This table collects 9 crystals that contain tin. Their mean nearest-neighbour distance and density were calculated with VASP at the r2SCAN level. Mean atomic masses are taken from the formulas and are not part of the calculated output.

```
crystal       structure  mean nearest-neighbour distance (Å)  density (g/cm³)  mean atomic mass (u)
Ge3SnS4            Pmmm                                 2.71             4.63                  58.1
GeSnO4            I-4m2                                 1.92             5.87                  42.6
SnPbTeSe         P4/mmm                                 3.14             7.12                 133.1
Si5Sn3             Amm2                                 2.47             4.10                  62.1
SiGe2Sn             R3m                                 2.46             4.86                  73.0
Tl2GeSnCl6           Pm                                 2.59             4.47                  81.3
In3Ag2Sn           C2/m                                 3.01             8.23                 113.2
GeSnC14           P-4m2                                 1.67             4.87                  22.5
HfGa2Cu2SnO8       Imm2                                 2.00             7.09                  49.4
```

The mean nearest-neighbour distance spans from 1.67 Å for GeSnC14 up to 3.14 Å for SnPbTeSe. On the whole, mean nearest-neighbour distance and mean atomic mass rise together here: a larger mean nearest-neighbour distance usually comes with a higher mean atomic mass. The trend does not hold for Ge3SnS4 and SiGe2Sn. Ge3SnS4 has a larger mean nearest-neighbour distance than SiGe2Sn (2.71 Å and 2.46 Å). Its mean atomic mass of 58.1 u is still lower than the 73.0 u of SiGe2Sn.